Crystals that contain carbon: maximum atomic spin moments

21 crystals that contain carbon. Columns: maximum atomic spin moments. Values calculated with r2SCAN, run in VASP 6.6.1. Geometry from a prior relaxation with PBE+U. Note on mean atomic mass: derived from the formula only.

```
crystal             mean atomic mass (u)  max. spin moment of an atom (μB)
MnTl2C2O6 (R-3)                     53.1                               4.6
Sr4V2CO9 (Imm2)                     38.0                               1.9
FeAg2C2O6 (R-3)                     35.6                               3.7
Cd3CoC4O12 (R-3)                    31.8                               2.7
BaNiC2O6 (C2/m)                     31.6                               1.7
VGeCO5 (P3_1)                       26.9                               2.6
MnFeCO4 (Pnma)                      26.7                               4.5
SrNiC2O6 (R-3m)                     26.6                               1.7
CaFeCO4 (Cccm)                      24.6                               3.5
K3V3C2O12 (P31m)                    24.3                               0.8
ZnFeC2O6 (P-1)                      24.1                               3.7
CoCO3 (R-3c)                        23.8                               2.7
NiCO3 (R-3c)                        23.7                               1.7
CaMnCO5 (Cm)                        23.4                               3.3
K2FeC2O6 (Fdd2)                     23.1                               3.6
Na2Co2C3O9 (Amm2)                   21.5                               2.7
Na2FeC2O6 (R-3)                     20.2                               3.7
LiFeCO4 (Pnma)                      19.8                               4.1
LiCrCO4 (Pnma)                      19.3                               2.9
Li2CoC2O6 (Fdd2)                    17.5                               2.7
Li2FeC2O6 (P2_1/c)                  17.2                               3.6
```

The largest maximum atomic spin moment belongs to MnTl2C2O6 (4.6 μB) and the smallest to K3V3C2O12 (0.8 μB). In this set, mean atomic mass does not follow maximum atomic spin moment in any clear way. Mean maximum atomic spin moment: 1.7 μB for the 3 crystals that contain nickel, 3.2 μB for the others.